# Computed longitudinal speed of sound and lattice parameter a for crystals of space group P1 that contain oxygen

For 17 crystals of space group P1 that contain oxygen, the longitudinal speed of sound and lattice parameter a were calculated with SevenNet-0 in SevenNet and are given in the table.

```
crystal         longitudinal speed of sound (km/s)   a (Å)
KNaGa2O4                                     6.202  6.1617
Sc2GaInO6                                    5.974  5.9884
Na6Li2HfO6                                   5.315  5.9176
Na8TiSiO8                                    5.812  5.7124
NaLi7HfO6                                    5.714  5.5293
Li2Al2SiGe3O12                               6.930  5.4355
Li2Al2Si3GeO12                               7.846  5.3249
SiGe2SnO8                                    3.817  5.2622
NaLiCuW2O8                                   4.217  5.2548
Al3In5O12                                    6.207  5.2401
ZrSi2GeN4O2                                  6.455  5.1944
ZrHf3O8                                      5.648  5.1470
Hf3WO8                                       4.931  5.1424
Li8SeS3O16                                   5.062  5.0816
Al5In3O12                                    7.184  5.0551
SiGeSnO6                                     3.816  5.0113
Ti2TaVO8                                     7.092  4.7091
```

Sorting by the lattice parameter a gives no clear order in the longitudinal speed of sound. Among these crystals, the lattice parameter a is largest for KNaGa2O4 (6.1617 Å) and smallest for Ti2TaVO8 (4.7091 Å). The mean lattice parameter a is 5.7152 Å for the 5 crystals that contain sodium and 5.2160 Å for the others.